For 11 crystals of space group Pm-3n, we calculated the density of states near the Fermi level, formation energy and lattice parameter a with WC, using GPAW 26.7.0. The results are collected in the table below. Unlike the other columns, the mean atomic mass is simply worked out from the formula.

```
crystal,DOS within 0.2 eV of the Fermi level (states/eV per atom),formation energy (eV/atom),mean atomic mass (u),a (Å)
Zr3Sn,1.38,-0.424,98.10,5.569
Zr3Al,1.14,-0.264,75.16,5.478
Ta3Al,1.43,-0.107,142.46,5.163
Nb3Al,1.53,-0.184,76.43,5.148
Nb3Os,0.66,-0.262,117.24,5.113
AlW3,0.42,-0.073,144.63,4.964
OsMo3,1.03,0.008,119.52,4.949
OsRe3,0.80,0.223,187.22,4.897
Mo3Si,0.50,-0.352,78.98,4.872
Re3Si,0.94,0.242,146.68,4.840
V3Al,1.96,-0.129,44.95,4.768
```

The formation energy and the mean atomic mass broadly follow each other in this table: where one is higher, the other is mostly higher. Against the tendency, the mean atomic mass of V3Al is lower than that of Zr3Sn (44.95 u against 98.10 u), even though V3Al has the higher formation energy (-0.129 eV/atom against -0.424 eV/atom). The formation energy ranges from -0.424 eV/atom for Zr3Sn to 0.242 eV/atom for Re3Si. Down one group (V3Al -0.129 eV/atom, Nb3Al -0.184 eV/atom, Ta3Al -0.107 eV/atom), the formation energy changes direction at least once.